# Density of states near the Fermi level and volume per atom for a set of crystals that contain niobium

Listed here are density of states near the Fermi level and volume per atom for 13 crystals that contain niobium. They were obtained from calculations with GPAW at the LDA level. Mean atomic masses follow from the formula of each crystal and are not results of the calculations. The calculated densities are expected to be slightly high, since LDA usually gives slightly smaller volumes than measured.

```
crystal,DOS within 0.2 eV of the Fermi level (states/eV per atom),volume per atom (Å³),mean atomic mass (u)
NbBiSe4 (P-6m2),0.825,23.194,102.96
YNbSe4 (P-6m2),1.117,22.995,82.95
NbSeS (P-3m1),0.877,19.457,67.98
Ta3Nb2 (C2/m),1.327,17.115,145.73
NbAl (I4_1/amd),0.527,16.119,59.94
NbW (CsCl type),0.528,16.081,138.37
NbMo (CsCl type),0.570,15.898,94.43
NbWMo2 (P2/m),0.458,15.523,117.16
TaNb2P3 (P-6m2),0.218,15.284,76.61
NbGa3 (I4/mmm),0.157,15.090,75.52
NbAl6Co (C2/m),0.437,14.301,39.22
TaNbC2 (P-6m2),0.794,11.078,74.47
TaNbCN (Pmm2),0.501,10.687,74.97
```

- Of the crystals listed, Ta3Nb2 has the highest density of states near the Fermi level, at 1.327 states/eV per atom, and NbGa3 the lowest, at 0.157 states/eV per atom.
- Crystals with a larger volume per atom tend to have a higher density of states near the Fermi level as well, though not in every case.
- A counterexample is NbWMo2 against TaNbC2: its volume per atom is larger (15.523 Å³ against 11.078 Å³), but its density of states near the Fermi level of 0.458 states/eV per atom is lower than the 0.794 states/eV per atom of TaNbC2.
- One more exception is given by NbBiSe4 and Ta3Nb2. Although the volume per atom of NbBiSe4 is larger (23.194 Å³ compared with 17.115 Å³), the density of states near the Fermi level of NbBiSe4 is lower (0.825 states/eV per atom compared with 1.327 states/eV per atom).
- The 3 crystals that contain selenium have a mean density of states near the Fermi level of 0.940 states/eV per atom. For the others the mean is 0.552 states/eV per atom.